# Calculated mean nearest-neighbour distance, elastic constant C13 and elastic constant C33 for crystals that contain yttrium

Below are 6 crystals that contain yttrium. Their mean nearest-neighbour distance, elastic constant C13 and elastic constant C33 come from PBE calculations carried out in VASP.

| crystal | structure | mean nearest-neighbour distance (Å) | C13 (GPa) | C33 (GPa) |
|---|---|---|---|---|
| YGaP2 | P-4m2 | 2.509 | 49.00 | 106.63 |
| YGa2N3 | P-3m1 | 2.228 | 81.80 | 367.02 |
| LiYS2 | R-3m | 2.733 | 21.73 | 73.53 |
| Y2InN3 | P-3m1 | 2.410 | 80.20 | 295.75 |
| Y2GaInN4 | P-42m | 2.112 | 102.33 | 147.19 |
| YAsO4 | I4_1/amd | 1.820 | 86.17 | 298.53 |

Of all entries, LiYS2 has the largest mean nearest-neighbour distance (2.733 Å) and YAsO4 has the smallest (1.820 Å). A higher elastic constant C13 tends to go with a smaller mean nearest-neighbour distance in this table. Y2GaInN4 and YAsO4 go against this tendency: Y2GaInN4 has the higher elastic constant C13 (102.33 GPa against 86.17 GPa), yet its mean nearest-neighbour distance, 2.112 Å, is larger than that of YAsO4, 1.820 Å.